## Refractive index and minimum direct gap of crystals of space group Pmm2

The table below lists the refractive index and minimum direct gap of 9 crystals of space group Pmm2, all calculated with PBEsol in VASP.

| crystal | long-wavelength refractive index | minimum direct gap (eV) |
|---|---|---|
| SrTi2PbO6 | 2.6 | 2.19 |
| NaYSO | 2.0 | 1.95 |
| Mg3ZnO4 | 1.8 | 2.79 |
| Al8As7P | 3.1 | 1.31 |
| ZrTiSn2O6 | 2.6 | 1.48 |
| Ca2ScNbO6 | 2.2 | 2.56 |
| HfTi2SiO8 | 2.3 | 2.03 |
| ScInN2 | 3.1 | 1.38 |
| Al5GaP6 | 2.9 | 1.43 |

As a rule of thumb, the minimum direct gap tends to be smaller where the refractive index is higher. There are exceptions. SrTi2PbO6 goes against this: its refractive index is higher than that of NaYSO (2.6 against 2.0), yet its minimum direct gap is larger (2.19 eV against 1.95 eV). Looking down the minimum direct gap column, the largest value belongs to Mg3ZnO4 (2.79 eV) and the smallest to Al8As7P (1.31 eV). If we split the table, the 6 crystals that contain oxygen come to a mean minimum direct gap of 2.17 eV, against 1.37 eV for all others. A calculation of this kind cannot tell us whether a crystal can be made, and some of the crystals listed here exist only on paper.